Below are calculated minimum optical phonon frequency and mean nearest-neighbour distance for 15 crystals that contain tin. Method: PET-MAD-S 1.6, program: UPET. Mean atomic mass comes from the formula alone, not from the calculations.

| crystal | min. optical phonon at Γ (cm⁻¹) | mean atomic mass (u) | mean nearest-neighbour distance (Å) |
|---|---|---|---|
| SiSnPb3 (R3m) | 17 | 154 | 2.788 |
| Sn4PbTe3S2 (I4mm) | -117 | 113 | 2.904 |
| CdSnTeSe (P4/mmm) | -67 | 109 | 2.991 |
| Cu3Ag2PdSn2 (Pm) | 55 | 94 | 2.723 |
| Ge3SnTe2Se2 (Pmmm) | -124 | 94 | 2.922 |
| PdSnS (Pca2_1) | 83 | 86 | 2.500 |
| Cs2SnPbCl6 (P4/mmm) | -70 | 80 | 3.028 |
| SiSn (Pmma) | 78 | 73 | 2.560 |
| Cs4WSnCl12 (P4/mmm) | 41 | 70 | 2.695 |
| Si2GeSn (P-4m2) | 86 | 62 | 2.478 |
| Si5SnAs8 (Pm) | -80 | 61 | 2.378 |
| MgSnCS (R3m) | 103 | 47 | 2.219 |
| K4SnS4 (P-43m) | 66 | 45 | 2.766 |
| Si3GeSnC3 (Pmm2) | 105 | 39 | 2.011 |
| Si4SnC5 (P3m1) | 104 | 29 | 1.902 |

On the whole, minimum optical phonon frequency goes down as mean nearest-neighbour distance goes up: where the mean nearest-neighbour distance is larger, the minimum optical phonon frequency tends to be lower. This does not hold for K4SnS4 and Si5SnAs8, though: the mean nearest-neighbour distance of K4SnS4 is larger (2.766 Å compared with 2.378 Å), yet its minimum optical phonon frequency is higher than that of Si5SnAs8 (66 cm⁻¹ compared with -80 cm⁻¹). 3 of the crystals contain tellurium. Their minimum optical phonon frequency averages -103 cm⁻¹, while the others come to 49 cm⁻¹.

Heads-up on the table: negative phonon frequencies here mean imaginary ones. A structure that has them is not stable in this form.